### Calculated volume per atom and density of crystals of space group Cmmm that contain silicon

The table covers 17 crystals of space group Cmmm that contain silicon. Its columns give the volume per atom and density, as calculated with PBEsol in VASP 6.6.1. The column for mean atomic mass is taken from the formula of each crystal. It is not a calculated result.

| crystal | volume per atom (Å³) | density (g/cm³) | mean atomic mass (u) |
|---|---|---|---|
| Ba3MgSi8 | 23.4 | 3.91 | 55.1 |
| Ba3EuSi8 | 23.4 | 4.67 | 65.7 |
| LaYPt4Si4 | 17.8 | 10.43 | 112.0 |
| TiSiS4 | 17.8 | 3.18 | 34.0 |
| HfSi | 16.9 | 10.13 | 103.3 |
| Hf4TiTaNb2Si8 | 16.0 | 8.77 | 84.6 |
| YNiSi3 | 16.0 | 4.83 | 46.4 |
| NbSi | 15.4 | 6.51 | 60.5 |
| Ti4Al3Si | 15.2 | 4.10 | 37.6 |
| IrRuMo2Si8 | 15.0 | 6.54 | 59.2 |
| TiNi2PdSi8 | 14.5 | 4.73 | 41.4 |
| NiRu3Si8 | 14.3 | 5.66 | 48.9 |
| CoNi4PdSi12 | 13.3 | 5.09 | 41.0 |
| Co3PdSi8 | 13.2 | 5.33 | 42.3 |
| Co3RuSi8 | 13.1 | 5.32 | 41.9 |
| ZrNi7Si8 | 11.9 | 6.33 | 45.4 |
| Zr3SiO8 | 11.4 | 5.21 | 35.8 |

Among these crystals, the density is highest for LaYPt4Si4 and lowest for TiSiS4. The values are 10.43 g/cm³ and 3.18 g/cm³. The table shows a tendency. The higher the density, the higher the mean atomic mass, in most cases. Co3PdSi8 and Ba3EuSi8 are an exception. Co3PdSi8 has the higher density (5.33 g/cm³ against 4.67 g/cm³). Yet its mean atomic mass is lower, at 42.3 u against 65.7 u. Although its atoms are heavier, Ba3EuSi8 is less dense than Co3PdSi8. Its atoms take up more room, 23.4 Å³ per atom against 13.2 Å³. Since density is mean atomic mass over volume per atom, this explains the difference. An additional exception involves Zr3SiO8 and Ba3MgSi8. Zr3SiO8 has a higher density, with 5.21 g/cm³ against 3.91 g/cm³ for Ba3MgSi8. Its mean atomic mass of 35.8 u is nevertheless lower than the 55.1 u of Ba3MgSi8. The lower density of Ba3MgSi8 compared with Zr3SiO8 comes from the space its atoms occupy. The volume per atom is 23.4 Å³ for Ba3MgSi8 and 11.4 Å³ for Zr3SiO8. This outweighs the heavier atoms of Ba3MgSi8. Calculations of this kind do not show whether all of these crystals can be made. Some of them exist only on paper.